### Crystals of space group P6/mmm that contain boron: density, volume per atom and density of states near the Fermi level

Table contents: density, volume per atom and density of states near the Fermi level of 9 crystals of space group P6/mmm that contain boron, from PBE calculations performed with GPAW.

<table>
<tr><th>crystal</th><th>density (g/cm³)</th><th>volume per atom (Å³)</th><th>DOS within 0.2 eV of the Fermi level (states/eV per atom)</th></tr>
<tr><td>TiB2</td><td>4.49</td><td>8.57</td><td>0.130</td></tr>
<tr><td>MgB2</td><td>2.65</td><td>9.61</td><td>0.234</td></tr>
<tr><td>LuB2</td><td>9.76</td><td>11.15</td><td>0.287</td></tr>
<tr><td>ZrAg3B2</td><td>8.23</td><td>14.67</td><td>0.374</td></tr>
<tr><td>VB2</td><td>5.09</td><td>7.89</td><td>0.419</td></tr>
<tr><td>LuOs3B2</td><td>16.00</td><td>13.27</td><td>0.520</td></tr>
<tr><td>ZrCo3B2</td><td>7.73</td><td>10.37</td><td>0.540</td></tr>
<tr><td>LuCo3B2</td><td>9.68</td><td>10.68</td><td>0.589</td></tr>
<tr><td>ZrCr3B2</td><td>6.48</td><td>11.48</td><td>0.651</td></tr>
</table>

Among the listed crystals, density is highest for LuOs3B2 (16.00 g/cm³) and lowest for MgB2 (2.65 g/cm³). In most cases the volume per atom is larger where the density is higher. LuB2 deviates from this trend: its density (9.76 g/cm³) exceeds that of ZrAg3B2 (8.23 g/cm³), yet its volume per atom (11.15 Å³) is smaller than that of ZrAg3B2 (14.67 Å³). Density equals the mean atomic mass divided by the volume per atom. With mass in u and volume in Å³, the quotient is multiplied by 1.6605 to give g/cm³. The density averages 11.81 g/cm³ over the 3 entries that contain lutetium and 5.78 g/cm³ over all other entries.